Table: minimum optical phonon frequency, elastic constant C33, maximum zone-centre phonon frequency without LO shift and elastic constant C44 for crystals that contain sulfur

The following table gives the minimum optical phonon frequency, elastic constant C33, maximum zone-centre phonon frequency without LO shift and elastic constant C44 of 8 crystals that contain sulfur. Every value in it was calculated with rVV10 in the unnamed plane-wave code.

```
crystal            min. optical phonon at Γ (cm⁻¹)  C33 (GPa)  max. phonon at Γ, no LO shift (cm⁻¹)  C44 (GPa)
PbAs2Te2S2 (R-3m)                               31      47.06                                238.70      22.02
HfSnSe2S2 (P3m1)                                19      37.98                                306.24       8.50
V2TeSe2S (P3m1)                                 27      44.98                                327.30      12.07
WSnSe2S2 (P3m1)                                 25      43.85                                327.85      11.03
ZrPt3S8 (P-3m1)                               -110      35.81                                328.04      15.16
VSbS4 (P-6m2)                                   19      41.63                                346.18       2.75
TaSbS4 (P-6m2)                                  19      47.06                                370.37       4.43
NbVS4 (P-6m2)                                   25      51.50                                391.43       6.39
```

If I compare two crystals from the table, the one with the higher maximum zone-centre phonon frequency without LO shift more often than not has the lower elastic constant C44. Not every pair fits. For ZrPt3S8 and HfSnSe2S2 the maximum zone-centre phonon frequency without LO shift is 328.04 cm⁻¹ and 306.24 cm⁻¹, the elastic constant C44 15.16 GPa and 8.50 GPa, so ZrPt3S8 has the higher elastic constant C44 in spite of its higher maximum zone-centre phonon frequency without LO shift. A word on the signs in the table: a negative frequency is my shorthand for an imaginary one, and an imaginary frequency means the structure is not stable as it stands.